The table lists the substitution energy, distance to the site's neighbours and change in volume per atom of 14 cadmium-doped crystals that contain arsenic, calculated at the MACE-MPA-0 level with MACE 0.3.16.

| crystal | crystal structure | defect | substitution energy (eV) | mean distance to neighbours (Å) | change in volume (%) |
|---|---|---|---|---|---|
| ZnGa2SiAs4 | I-42m | Cd-doped, cell of 40 atoms | 0.78 | 2.6332 | 1.36 |
| Al2Ga2AsN3 | P3m1 | Cd-doped, cell of 32 atoms | 1.32 | 2.2100 | 1.87 |
| AlIn3As4 | P-43m | Cd-doped, cell of 32 atoms | 0.53 | 2.6626 | 1.70 |
| Al2In3Sb4As | Cm | Cd-doped, cell of 30 atoms | 0.11 | 2.8042 | -0.07 |
| GaInAs2 | R3m | Cd-doped, cell of 28 atoms | 0.16 | 2.6869 | 1.49 |
| Ga3In2As5 | R3m | Cd-doped, cell of 30 atoms | 0.30 | 2.6302 | 0.09 |
| Ga2In2SbAs3 | Pm | Cd-doped, cell of 32 atoms | 0.18 | 2.7087 | -0.20 |
| ScBAs2 | Cm | Cd-doped, cell of 36 atoms | 2.71 | 3.0887 | 0.31 |
| Al3As2P | Imm2 | Cd-doped, cell of 30 atoms | 1.24 | 2.6274 | 2.26 |
| Al3GaSbAs2P | Pm | Cd-doped, cell of 32 atoms | 0.84 | 2.6719 | 1.39 |
| In3SbAs2 | Pm | Cd-doped, cell of 24 atoms | 0.04 | 2.7257 | -0.37 |
| Ga2InSb2As | I-4m2 | Cd-doped, cell of 30 atoms | 0.16 | 2.8086 | -0.24 |
| Al3Ga4As7 | R3m | Cd-doped, cell of 42 atoms | 1.17 | 2.6443 | 1.54 |
| Al3In2AsP4 | Imm2 | Cd-doped, cell of 30 atoms | 0.43 | 2.6032 | 0.11 |

The highest substitution energy in the table, 2.71 eV, belongs to Cd-doped ScBAs2, and the lowest, 0.04 eV, to Cd-doped In3SbAs2. In general, the substitution energy is higher where the change in volume per atom is larger, although the relation is not strict. A counterexample is given by Cd-doped AlIn3As4 and Cd-doped ScBAs2. With a change in volume per atom of 1.70 %, Cd-doped AlIn3As4 exceeds Cd-doped ScBAs2 (0.31 %) in this respect, but its substitution energy, 0.53 eV, is lower than the 2.71 eV found for Cd-doped ScBAs2. The 8 crystals that contain indium have a mean substitution energy of 0.24 eV, compared with 1.34 eV for the remaining entries. The defects considered are neutral. Their energies are given for atoms exchanged with the pure elements.